The table lists the Poisson's ratio and lattice parameter a of 11 crystals with the rock-salt structure, calculated with MACE-MPA-0 in MACE 0.3.16.

| crystal | Poisson's ratio | a (Å) |
|---|---|---|
| FeN | 0.2460 | 4.0872 |
| TiAs | 0.2371 | 5.1358 |
| PdS | 0.3904 | 5.0642 |
| TiN | 0.2240 | 4.2398 |
| TiP | 0.1881 | 4.9289 |
| ScS | 0.2532 | 5.2038 |
| GaTe | 0.2979 | 5.9213 |
| LaSe | 0.2919 | 6.1007 |
| EuTe | 0.2395 | 6.5259 |
| GeO | 0.4033 | 4.7852 |
| SnS | 0.3380 | 5.8590 |

No clear trend links the Poisson's ratio to the lattice parameter a across these crystals. The mean Poisson's ratio is 0.2164 among the 3 crystals that contain titanium and 0.3075 among the rest.